**Table of densities for crystals of space group Imm2**

We calculated the densities of 15 crystals of space group Imm2. The method was PET-OMAD-S. The program was UPET 0.3.1. The results are collected in the table below. The average atomic mass is given for reference. It follows from the formula of each crystal.

```
crystal     mean atomic mass (u)  density (g/cm³)
NaNO2                         17            2.138
InB2P3                        38            4.216
Ba2Si3Ge                      72            4.716
SiGeSn                        73            4.799
Cu2SnS3                       57            4.849
In2B3As5                      64            5.739
ZnCd2Te2Se                   104            5.763
ZnCd4Te5                     115            5.819
K2TaNbO6                      45            5.852
InB2Sb3                       84            6.269
Nb2AsP                        73            7.390
ReMoTe2S2                    100            7.783
ScTaNb2Mn2                    87            9.088
ZrHf3                        157           11.884
TaNbBi2                      173           12.819
```

Let us start with the density. TaNbBi2 has the highest density in the table, at 12.819 g/cm³. NaNO2 has the lowest, at 2.138 g/cm³. There is a tendency in the table. Crystals with a higher mean atomic mass generally show a higher density. It holds for most crystals, but not necessarily for all. The trend has exceptions, and SiGeSn and K2TaNbO6 are one example. SiGeSn has a higher mean atomic mass than K2TaNbO6 (73 u versus 45 u). Still, the density of SiGeSn is lower (4.799 g/cm³ versus 5.852 g/cm³). The atoms of SiGeSn are heavier than those of K2TaNbO6. Even so, SiGeSn is the less dense crystal. The reason is the room its atoms take up. The volume per atom is 25.31 Å³ for SiGeSn and 12.71 Å³ for K2TaNbO6. Density is mean atomic mass divided by volume per atom, so the larger volume decides it. The same kind of exception appears with ZnCd2Te2Se and Nb2AsP. With 104 u, ZnCd2Te2Se has the higher mean atomic mass of the two, since Nb2AsP has 73 u. Its density, however, is lower. It is 5.763 g/cm³ for ZnCd2Te2Se and 7.390 g/cm³ for Nb2AsP. The volume per atom of ZnCd2Te2Se is 29.99 Å³. For Nb2AsP, it is 16.39 Å³. This difference makes ZnCd2Te2Se the less dense crystal. It does so even though the atoms of ZnCd2Te2Se are heavier. Density is simply mean atomic mass divided by volume per atom.